Below you'll find lattice parameter a, minimum optical phonon frequency and elastic constant C11 for 7 crystals of space group P31m. These are calculated values (SevenNet-0, run in SevenNet).

```
crystal     a (Å)  min. optical phonon at Γ (cm⁻¹)  C11 (GPa)
Hg6Te3SeS2   7.81                             10.8      44.07
Cd6Te3SeS2   7.75                             34.6      49.29
Na2SeO       7.40                             37.6      28.33
GaIn5As2N4   6.52                             51.3     110.29
Ta4CN        5.36                             61.8     376.27
HfWN         5.32                             66.8     353.21
Ga6AsN5      5.87                             94.3     159.88
```

Broadly, the crystals with a larger lattice parameter a are the ones with a lower minimum optical phonon frequency, though there are exceptions. Ga6AsN5 doesn't fit that tendency. Its lattice parameter a is larger than that of Ta4CN (5.87 Å against 5.36 Å), yet its minimum optical phonon frequency is higher (94.3 cm⁻¹ against 61.8 cm⁻¹). Taking the 3 crystals that contain selenium as one group, their mean minimum optical phonon frequency is 27.7 cm⁻¹, while the other crystals average 68.5 cm⁻¹. Of all the crystals listed, Ga6AsN5 has the highest minimum optical phonon frequency and Hg6Te3SeS2 the lowest minimum optical phonon frequency: 94.3 cm⁻¹ and 10.8 cm⁻¹, respectively.